This table brings together the formation energy and mean nearest-neighbour distance of 6 crystals of three elements. The numbers come from calculations with PBEsol+D3(BJ) in Quantum ESPRESSO. One column, the mean atomic mass, is simply worked out from the formula rather than calculated.

```
crystal         structure  formation energy (eV/atom)  mean atomic mass (u)  mean nearest-neighbour distance (Å)
B2PN                   Cm                     -0.4385                  16.7                                1.605
CaLiH3   cubic perovskite                     -0.6296                  10.0                                1.900
BaLiH3   cubic perovskite                     -0.6624                  29.5                                2.100
Zn4Se3S             P-43m                     -0.6631                  66.3                                2.350
BeAuSb             P6_3mc                      0.0963                 109.2                                2.413
Mg3SbAs              Cmme                     -0.3085                  53.9                                2.669
```

- The mean nearest-neighbour distance spans from 1.605 Å for B2PN up to 2.669 Å for Mg3SbAs.
- There is a general tendency for a higher mean atomic mass to come with a larger mean nearest-neighbour distance, with some exceptions.
- Compare CaLiH3 with B2PN: the mean nearest-neighbour distance is larger for CaLiH3 (1.900 Å against 1.605 Å), while the mean atomic mass is lower (10.0 u against 16.7 u).